# Calculated minimum direct gap, minimum optical phonon frequency and volume per atom of crystals that contain nitrogen

Below we give the minimum direct gap, minimum optical phonon frequency and volume per atom for 8 crystals that contain nitrogen, as calculated with LDA in VASP.

```
crystal	structure	minimum direct gap (eV)	min. optical phonon at Γ (cm⁻¹)	volume per atom (Å³)
InBAsN	P-6m2	0.658	-65	17.787
CuPN2	I-42d	2.095	127	9.253
Sc3AlN4	Pm-3m	0.182	75	10.362
Sc3InN4	Cmmm	0.611	140	11.269
InAlN2	R-3m	2.338	188	10.203
InAlN2	P-6m2	1.526	-329	12.320
GaB2AsN2	Cm	0.901	149	9.811
Sc3GaN4	Cmmm	0.299	103	10.543
```

The minimum optical phonon frequency and the volume per atom run in opposite directions: where the minimum optical phonon frequency is higher, the volume per atom is usually smaller. Compared with Sc3AlN4, Sc3InN4 has a higher minimum optical phonon frequency (140 cm⁻¹ against 75 cm⁻¹), yet a larger volume per atom (11.269 Å³ against 10.362 Å³), contrary to the trend. The highest minimum optical phonon frequency belongs to InAlN2 (R-3m) (188 cm⁻¹) and the lowest minimum optical phonon frequency to InAlN2 (P-6m2) (-329 cm⁻¹).

The table reports imaginary frequencies with a minus sign. A structure with such a frequency is not stable in the form we consider.